### The mean nearest-neighbour distance and band gap of crystals that contain nitrogen

In this example, CP2K and LDA were used to calculate the mean nearest-neighbour distance and band gap for 11 crystals that contain nitrogen, and the results are collected in the table below.

| crystal | mean nearest-neighbour distance (Å) | band gap (eV) |
|---|---|---|
| Sc4AlN5 (R-3m) | 2.168 | 0.000 |
| Mg3N2 (R-3c) | 2.085 | 1.303 |
| YSc3GaN5 (R3m) | 2.218 | 0.185 |
| Al5InN6 (C2/m) | 1.983 | 3.253 |
| GaInAsN (Cm) | 2.128 | 0.000 |
| YAlGa3In3N8 (Pm) | 1.986 | 0.796 |
| AlB5N6 (Amm2) | 1.464 | 2.290 |
| CaGaN (P4/nmm) | 2.016 | 0.000 |
| AlIn2AsN2 (Cm) | 2.080 | 0.000 |
| LaN2 (fluorite) | 2.489 | 0.000 |
| MgZn3C4N8 (R-3m) | 1.457 | 1.892 |

One trend stands out: when the mean nearest-neighbour distance is larger, the band gap is in most cases smaller. Looking closely, YSc3GaN5 and CaGaN do not fit the pattern. The mean nearest-neighbour distance is 2.218 Å for YSc3GaN5 and 2.016 Å for CaGaN, while the band gap is 0.185 eV for YSc3GaN5 and 0.000 eV for CaGaN, so the band gap of YSc3GaN5 is larger. Of the crystals listed, 4 contain gallium. Their mean band gap is 0.245 eV, while the others have a mean of 1.248 eV. Compare Mg3N2 and AlIn2AsN2: their mean nearest-neighbour distance is nearly the same (2.085 Å and 2.080 Å), but their band gap differs clearly (1.303 eV and 0.000 eV). Band gaps calculated with LDA are usually smaller than measured ones.